Values of band gap and mean nearest-neighbour distance are given for 17 films that contain phosphorus. They were obtained from r2SCAN calculations run in the unnamed code.

| crystal | crystal structure | film | band gap (eV) | mean nearest-neighbour distance (Å) |
|---|---|---|---|---|
| CuPSe(001) | Pnma | 10.7 Å | 0.0 | 2.21 |
| GaNi7P2(100) | I4/mmm | 3.6 Å | 0.0 | 2.22 |
| MgCu4P2(001) | P4_2/mnm | 3.7 Å | 0.0 | 2.26 |
| WP2(010) | Cmc2_1 | 11.1 Å | 0.0 | 2.28 |
| IrGeP(010) | Pmn2_1 | 10.8 Å | 0.0 | 2.33 |
| Al2Ga2AsP3(010) | Cm | 9.8 Å | 1.3 | 2.35 |
| AlGa3InP5(11-20) | R3m | 5.9 Å | 0.8 | 2.35 |
| Ga5As3P2(11-20) | R3m | 5.9 Å | 0.6 | 2.39 |
| ZnSnAsP(010) | Cc | 12.2 Å | 0.8 | 2.42 |
| NbP(110) | I4_1md | 3.5 Å | 0.0 | 2.46 |
| GaIn4P5(11-20) | R3m | 6.1 Å | 0.9 | 2.47 |
| Nb2AsP(010) | Imm2 | 6.9 Å | 0.0 | 2.51 |
| Hf4BiAsP2(11-20) | P-6m2 | 5.6 Å | 0.0 | 2.54 |
| SrPdP(11-20) | P6_3/mmc | 8.2 Å | 0.0 | 2.59 |
| In5Sb2AsP2(010) | Cm | 8.7 Å | 1.3 | 2.61 |
| Sc2BiP(11-20) | P6_3/mmc | 7.6 Å | 0.0 | 2.66 |
| BaAgP(11-20) | P6_3/mmc | 11.1 Å | 0.5 | 2.76 |

Sorting by band gap does not bring the values of mean nearest-neighbour distance into any recognizable order. The mean nearest-neighbour distance is largest for BaAgP(11-20) and smallest for CuPSe(001), at 2.76 Å and 2.21 Å respectively.